For 12 films that contain indium, the density of states near the Fermi level and work function given below were obtained from PBE calculations performed with CP2K.

```
crystal,crystal structure,film,DOS within 0.2 eV of the Fermi level (states/eV per atom),work function (eV)
AlIn2(001),–,"14 Å, Al at the surface",0.5,4.425
InCu2Au2Sn(001),–,"13 Å, In at the surface",0.5,4.315
In3Pd2(10-10),P-3m1,12.0 Å,0.4,4.312
In3Ni2(10-10),P-3m1,3.8 Å,0.9,4.177
Sc4In2AsN5(10-10),–,"11 Å, As at the surface",0.3,4.031
Nb2InN3(10-10),–,"8 Å, In at the surface",0.3,3.909
Sc4In2SbN5(10-10),–,"11 Å, Sb at the surface",0.3,3.826
Li3GaIn(11-20),–,"9 Å, In at the surface",0.3,3.814
Li6AlGa2In(11-20),–,"9 Å, Al at the surface",0.3,3.787
In2Bi3(11-20),–,"12 Å, In at the surface",0.6,3.732
Li6Ga2InHg(11-20),–,"9 Å, Hg at the surface",0.4,3.673
Li3In(100),I4/mmm,4.2 Å,0.5,3.111
```

The work function is largest for AlIn2(001) (4.425 eV) and smallest for Li3In(100) (3.111 eV). We find no systematic dependence of the work function on the density of states near the Fermi level among these crystals. Separating the 4 crystals that contain lithium from the others gives mean values of the work function of 3.596 eV and 4.091 eV, respectively.